Here are 14 crystals of space group R3m with their volume per atom, density and formation energy. Every value comes from an r2SCAN calculation run in VASP.

\begin{tabular}{lrrr}
\hline
crystal & volume per atom (Å³) & density (g/cm³) & formation energy (eV/atom) \\
\hline
Si8PbC & 19.707 & 3.740 & 0.37 \\
Si2GeSn2 & 26.465 & 4.596 & 0.14 \\
In4BiSbP2 & 30.997 & 5.705 & -0.18 \\
AlGa2InSb4 & 30.581 & 5.215 & -0.22 \\
Al2In3Sb2As3 & 28.822 & 4.993 & -0.34 \\
Tl3AsSe3 & 30.101 & 7.290 & -0.38 \\
Cd2Hg2Te3Se & 33.893 & 6.662 & -0.39 \\
TaVMoC2 & 11.477 & 10.181 & -0.47 \\
Al4InP4N & 19.295 & 3.104 & -0.59 \\
KGeI3 & 43.935 & 3.722 & -0.97 \\
RbGeI3 & 43.351 & 4.128 & -1.02 \\
CsGeI3 & 44.118 & 4.413 & -1.08 \\
MgZnSeS & 22.674 & 3.675 & -1.24 \\
ScGaO3 & 11.649 & 4.638 & -2.69 \\
\hline
\end{tabular}

No crystal in the table exceeds the volume per atom of CsGeI3, at 44.118 Å³, and none falls below that of TaVMoC2, at 11.477 Å³. Knowing the formation energy of a crystal here tells you little about its volume per atom. In KGeI3 43.935 Å³, RbGeI3 43.351 Å³, CsGeI3 44.118 Å³, only one element changes as it moves down its group, and the volume per atom does not follow a single trend. The 3 crystals that contain iodine have a mean volume per atom of 43.801 Å³, compared with 24.151 Å³ for the rest.